Crystals of space group Cmmm that contain germanium: mean nearest-neighbour distance and density

Here we compare 12 crystals of space group Cmmm that contain germanium. We calculate their mean nearest-neighbour distance and density with PET-MAD-S 1.6, using UPET. We obtain the mean atomic mass from the formula alone, not from the calculations.

<table>
<tr><th>crystal</th><th>mean nearest-neighbour distance (Å)</th><th>mean atomic mass (u)</th><th>density (g/cm³)</th></tr>
<tr><td>TaGe</td><td>2.614</td><td>126.79</td><td>11.031</td></tr>
<tr><td>WMoSi2Ge2</td><td>2.615</td><td>80.20</td><td>9.399</td></tr>
<tr><td>ZrGeO4</td><td>1.931</td><td>37.98</td><td>5.692</td></tr>
<tr><td>Ti4Si3Ge</td><td>2.609</td><td>43.54</td><td>4.873</td></tr>
<tr><td>Tl6SiGeF14</td><td>2.141</td><td>72.41</td><td>7.179</td></tr>
<tr><td>HfGe3O8</td><td>1.907</td><td>43.70</td><td>7.174</td></tr>
<tr><td>Ba3Ge4</td><td>2.915</td><td>100.36</td><td>5.318</td></tr>
<tr><td>WGeO4</td><td>1.905</td><td>53.41</td><td>8.698</td></tr>
<tr><td>HfTiGe2</td><td>2.644</td><td>92.90</td><td>8.993</td></tr>
<tr><td>TiGeO4</td><td>1.905</td><td>30.75</td><td>5.166</td></tr>
<tr><td>HfTiCu2Ge2</td><td>2.562</td><td>83.12</td><td>9.090</td></tr>
<tr><td>Hf2GeSnO8</td><td>1.970</td><td>56.36</td><td>8.069</td></tr>
</table>

A similar mean nearest-neighbour distance does not guarantee a similar mean atomic mass: Ti4Si3Ge and HfTiGe2 give 2.609 Å and 2.644 Å, but 43.54 u and 92.90 u. Crystals with a larger mean nearest-neighbour distance mostly have a higher mean atomic mass as well. The tendency fails for Ti4Si3Ge against Hf2GeSnO8: the mean nearest-neighbour distance of Ti4Si3Ge is larger (2.609 Å versus 1.970 Å), and still its mean atomic mass is lower (43.54 u versus 56.36 u).